Listed are 7 crystals of space group R32 with their Poisson's ratio and elastic constant C11, as calculated in MACE with MACE-MPA-0.

| crystal | Poisson's ratio | C11 (GPa) |
|---|---|---|
| TiFeO3 | 0.4168 | 207.8 |
| AlGaSe3 | 0.3450 | 106.4 |
| AlGaS3 | 0.3356 | 148.5 |
| YGaO3 | 0.3348 | 257.8 |
| Ta2CuAgO6 | 0.3233 | 301.7 |
| GaInO3 | 0.3178 | 293.0 |
| AlGaO3 | 0.2774 | 410.3 |

Where the elastic constant C11 was higher, the Poisson's ratio was mostly lower. The comparison of TiFeO3 with AlGaSe3 ran the other way. With 207.8 GPa against 106.4 GPa, TiFeO3 had the higher elastic constant C11, yet its Poisson's ratio of 0.4168 was higher than the 0.3450 of AlGaSe3. The highest Poisson's ratio was found for TiFeO3, at 0.4168. The lowest Poisson's ratio was that of AlGaO3, at 0.2774.